Density of states near the Fermi level, volume per atom, lattice parameter c and density of crystals of space group I4/mmm that contain silver

The density of states near the Fermi level, volume per atom, lattice parameter c and density of 8 crystals of space group I4/mmm that contain silver follow. They were calculated with VASP 6.6.1, using AM05.

| crystal | DOS within 0.2 eV of the Fermi level (states/eV per atom) | volume per atom (Å³) | c (Å) | density (g/cm³) |
|---|---|---|---|---|
| Zr2Ag | 0.62 | 20.6 | 11.9041 | 7.808 |
| SrAg2Ge2 | 0.30 | 20.9 | 10.6739 | 7.135 |
| AgAu2 | 0.28 | 16.9 | 8.9259 | 16.422 |
| AgSn3 | 0.46 | 23.9 | 8.5785 | 8.071 |
| Ti3Ag | 1.47 | 16.4 | 8.4992 | 6.367 |
| Ag3Au | 0.27 | 16.7 | 8.1214 | 12.961 |
| Al3Ag | 0.34 | 16.4 | 8.0854 | 4.786 |
| AgRu3 | 1.27 | 13.9 | 7.8612 | 12.242 |

In most cases a larger volume per atom goes with a larger lattice parameter c. This is a tendency, not a law. Compare AgSn3 and Zr2Ag. The volume per atom of AgSn3 is larger: 23.9 Å³ against 20.6 Å³. But its lattice parameter c is smaller: 8.5785 Å against 11.9041 Å. The lattice parameter c ranges from 7.8612 Å for AgRu3 to 11.9041 Å for Zr2Ag.